# Data set of crystals of two elements with elastic constant C12 and mean nearest-neighbour distance

Listed below are the elastic constant C12 and mean nearest-neighbour distance of 8 crystals of two elements, as calculated with r2SCAN+D4 in the unnamed plane-wave code. Mean atomic masses are derived from the formulas and do not come from the calculations.

```
crystal     structure  C12 (GPa)  mean nearest-neighbour distance (Å)  mean atomic mass (u)
LiH         rock salt       12.1                                1.993                     4
NaH         rock salt       11.8                                2.390                    12
ZnSe           P4/nmm       14.3                                2.503                    72
CdS       zinc blende       56.5                                2.536                    72
CdSe           P4/nmm       45.6                                2.720                    96
In2Au    antifluorite       61.0                                2.832                   142
AuSb2        fluorite       79.3                                2.948                   147
Bi5Sb3            R3m       27.8                                3.001                   176
```

On the whole, elastic constant C12 follows mean nearest-neighbour distance: where the mean nearest-neighbour distance is larger, the elastic constant C12 tends to be higher. Against this tendency, Bi5Sb3 has a larger mean nearest-neighbour distance than CdS (3.001 Å against 2.536 Å) but a lower elastic constant C12 (27.8 GPa against 56.5 GPa). Of all entries, AuSb2 has the highest elastic constant C12 (79.3 GPa) and NaH the lowest (11.8 GPa). With mean nearest-neighbour distance values of 2.503 Å and 2.536 Å, ZnSe and CdS are almost alike in this respect. Their elastic constant C12, however, differs clearly, at 14.3 GPa and 56.5 GPa.